Computed density and volume per atom of crystals of space group P4/mmm that contain selenium

Calculations with PBE, performed in VASP, yield the density and volume per atom of the 13 crystals of space group P4/mmm that contain selenium listed below. No calculation enters the mean atomic mass, which is given by the formula of each crystal.

\begin{tabular}{lrrr}
\hline
crystal & density (g/cm³) & mean atomic mass (u) & volume per atom (Å³) \\
\hline
Ba2SeS & 4.6 & 96.4 & 35.071 \\
TlBiTeSe & 8.2 & 155.0 & 31.509 \\
WMoSe6 & 5.2 & 94.2 & 30.266 \\
Pb6TeSe2S3 & 7.6 & 135.4 & 29.543 \\
SnPbSeS & 6.6 & 109.2 & 27.528 \\
Sn6TeSe2S3 & 5.5 & 91.2 & 27.414 \\
Sn4Se3S & 5.7 & 93.0 & 26.920 \\
Mg2Ge2Te3Se & 5.3 & 82.0 & 25.697 \\
Zn2Ge2Te3Se & 6.3 & 92.2 & 24.467 \\
NaSc2AgTe2Se2 & 5.4 & 79.2 & 24.311 \\
Ge6TeSe2S3 & 5.1 & 68.1 & 22.297 \\
NaSc2AgSe4 & 5.1 & 67.1 & 21.733 \\
Zn4Se3S & 5.9 & 66.3 & 18.734 \\
\hline
\end{tabular}

A higher mean atomic mass goes, as a rule, with a larger volume per atom. Of Pb6TeSe2S3 and Ba2SeS, it is Pb6TeSe2S3 that has the higher mean atomic mass (135.4 u, against 96.4 u for Ba2SeS). Its volume per atom, however, is smaller: 29.543 Å³ against 35.071 Å³.

The tendency is also violated by SnPbSeS relative to WMoSe6. With 109.2 u, the mean atomic mass of SnPbSeS is higher than the 94.2 u of WMoSe6, whereas the volume per atom of SnPbSeS is smaller, at 27.528 Å³ against 30.266 Å³. Of all crystals listed, Ba2SeS has the largest volume per atom (35.071 Å³) and Zn4Se3S the smallest (18.734 Å³).